**Calculated volume per atom, maximum atomic spin moment and formation energy of crystals of space group C2/m**

For 9 crystals of space group C2/m, the volume per atom, maximum atomic spin moment and formation energy were calculated with HSE06 using the unnamed plane-wave code, and the results are collected in the table below.

```
crystal     volume per atom (Å³)  max. spin moment of an atom (μB)  formation energy (eV/atom)
GdGa3O6                     12.5                               6.9                       -2.28
Fe2Ni4Pt3                   13.2                               3.6                       -0.37
Sr4MnCuO6                   15.0                               3.3                       -2.30
FeRu5Sn6                    19.3                               3.2                       -0.19
MgVO2                        9.6                               2.3                       -2.65
Mg2VO3                       9.5                               2.3                       -2.70
CoRu5Sn6                    19.3                               2.0                       -0.19
Al2NiCu3O6                  10.3                               1.7                       -1.79
AlNi2Cu3O6                  10.2                               0.9                       -1.33
```

Separating the 6 crystals that contain oxygen from the remainder gives mean values of the volume per atom of 11.2 Å³ and 17.3 Å³, respectively. The volume per atom and the formation energy tend to increase together: crystals with a larger volume per atom mostly show a higher formation energy. The tendency does not hold for Sr4MnCuO6 and AlNi2Cu3O6. The volume per atom is 15.0 Å³ for Sr4MnCuO6 and 10.2 Å³ for AlNi2Cu3O6, but the formation energy of Sr4MnCuO6, -2.30 eV/atom, is lower than the -1.33 eV/atom of AlNi2Cu3O6.